## Computed minimum direct gaps across crystals of space group P-3m1 that contain nitrogen

Calculated minimum direct gaps are given for 11 crystals of space group P-3m1 that contain nitrogen, using G0W0@PBEsol as implemented in VASP. Prior to these calculations, the geometries were relaxed using PBEsol. Unlike the other columns, the mean atomic mass comes from the formula alone.

| crystal | minimum direct gap (eV) | mean atomic mass (u) |
|---|---|---|
| ScGaN2 | 1.950 | 35.67 |
| MgBe2N2 | 6.824 | 14.07 |
| ScAlN2 | 2.352 | 24.99 |
| ScIn2N3 | 1.896 | 52.77 |
| Li2ZrN2 | 3.356 | 26.62 |
| Li2SnN2 | 3.219 | 32.12 |
| ScInN2 | 1.997 | 46.95 |
| SrMg2N2 | 2.812 | 32.85 |
| Al2GaN3 | 5.543 | 27.62 |
| Ga2InN3 | 2.082 | 49.38 |
| Y2InN3 | 2.751 | 55.78 |

In general, minimum direct gap falls as mean atomic mass rises in this set. Compared with ScGaN2, Y2InN3 has a higher mean atomic mass (55.78 u versus 35.67 u) and yet a larger minimum direct gap (2.751 eV versus 1.950 eV). No monotonic trend in minimum direct gap appears in ScAlN2 2.352 eV, ScGaN2 1.950 eV, ScInN2 1.997 eV. Among the 4 crystals that contain scandium, the mean minimum direct gap is 2.049 eV. For all others it is 3.798 eV.